# Results for crystals that contain lutetium: net spin moment per atom and volume per atom

Calculations with PBE+U in VASP 6.6.1 gave the net spin moment per atom and volume per atom shown below for 8 crystals that contain lutetium. The mean atomic mass is given for reference. It comes from the formula, not from the calculations.

```
crystal     structure  mean atomic mass (u)  net moment per atom (μB)  volume per atom (Å³)
LiLu4FeO8        Cmmm                  63.6                      0.00                 11.23
Ba2LuCr3O8     P4/mmm                  52.4                      0.00                 13.03
Lu2V2O7         Fd-3m                  51.3                      0.18                 11.30
Sr2LuV2O7        I4mm                  47.0                      0.00                 12.79
Sr2LuNi3O8     P4/mmm                  46.7                      0.21                 11.95
LuNi2F8         I-42m                  40.4                      0.46                 11.71
Li3LuV4O12         P1                  29.6                      0.10                 10.00
LuFe3B4O12        R32                  28.9                      0.25                 10.11
```

The mean atomic mass and the net spin moment per atom tend to move in opposite directions. Where the mean atomic mass is higher, the net spin moment per atom is mostly smaller. Compare Sr2LuNi3O8 and Li3LuV4O12. The mean atomic mass is 46.7 u for Sr2LuNi3O8 and 29.6 u for Li3LuV4O12, and the net spin moment per atom is 0.21 μB for Sr2LuNi3O8 and 0.10 μB for Li3LuV4O12. The crystal with the higher mean atomic mass thus has the larger net spin moment per atom, against the tendency. Sr2LuV2O7 and Sr2LuNi3O8 have nearly the same mean atomic mass (47.0 u and 46.7 u) but clearly different net spin moments per atom (0.00 μB and 0.21 μB).